**Computed values of density of states near the Fermi level and product of resistivity and mean free path for crystals of two elements**

The following table contains the density of states near the Fermi level and product of resistivity and mean free path of 10 crystals of two elements. All values are calculated, using PBEsol in FLEUR MaX-R8.1. The crystal structures were relaxed beforehand with r2SCAN.

```
crystal           DOS within 0.2 eV of the Fermi level (states/eV per atom)  resistivity × mean free path (×10⁻¹⁶ Ω m²)
Pt2B (Pnnm)                                                           0.245                                        13.3
CdPt (P4/mmm)                                                         0.273                                        11.3
LiPd (CsCl type)                                                      0.359                                         9.2
VRe (CsCl type)                                                       0.494                                         9.1
CuPd (CsCl type)                                                      1.013                                         8.8
AlPd (CsCl type)                                                      0.319                                         8.0
HfN (rock salt)                                                       0.301                                         6.5
VMo (CsCl type)                                                       0.686                                         6.1
RhRu (WC type)                                                        1.097                                         4.9
PdPt (P4/mmm)                                                         1.914                                         4.1
```

The largest product of resistivity and mean free path in the table belongs to Pt2B, at 13.3 ×10⁻¹⁶ Ω m². The smallest belongs to PdPt, at 4.1 ×10⁻¹⁶ Ω m². There is a general tendency for the density of states near the Fermi level to be lower in crystals whose product of resistivity and mean free path is larger. VRe and HfN run against this tendency. VRe has the larger product of resistivity and mean free path of the two (9.1 ×10⁻¹⁶ Ω m² against 6.5 ×10⁻¹⁶ Ω m²), yet its density of states near the Fermi level is higher (0.494 states/eV per atom against 0.301 states/eV per atom).